# Calculated shear modulus, formation energy and volume per atom of crystals of space group C2/m

Calculations with PET-MAD-S 1.6 in UPET 0.3.1 provided the shear modulus, formation energy and volume per atom of 11 crystals of space group C2/m, which are listed in the table below.

| crystal | shear modulus (GPa) | formation energy (eV/atom) | volume per atom (Å³) |
|---|---|---|---|
| ZrIn2F6 | 6.9 | −3.07 | 19.41 |
| Ca4NbAsS8 | 25.7 | −1.50 | 23.40 |
| Ca4NbPS8 | 27.3 | −1.48 | 22.59 |
| ZrHf2SnS8 | 28.1 | −1.48 | 23.51 |
| Y2Al3As2 | 45.5 | −0.75 | 20.33 |
| Ta3NbC2 | 103.5 | −0.70 | 13.89 |
| Pb4TeSe2S | 22.3 | −0.63 | 30.17 |
| Ti2NbAl9 | 91.1 | −0.45 | 15.67 |
| Zr2Hf2CuAu | 43.8 | −0.29 | 19.87 |
| Ta2Cl | 51.2 | −0.22 | 17.21 |
| NbWSi2Ge2 | 144.5 | −0.21 | 14.76 |

The shear modulus ranges from 6.9 GPa for ZrIn2F6 to 144.5 GPa for NbWSi2Ge2. The volume per atom and the shear modulus tend to move in opposite directions: where the volume per atom is larger, the shear modulus is mostly lower.

One counterexample is ZrHf2SnS8, whose volume per atom of 23.51 Å³ is larger than that of ZrIn2F6 (19.41 Å³). Its shear modulus of 28.1 GPa is nevertheless higher than the 6.9 GPa found for ZrIn2F6. A mean shear modulus of 78.4 GPa is found for the 5 crystals that contain niobium, compared with 33.0 GPa for the rest.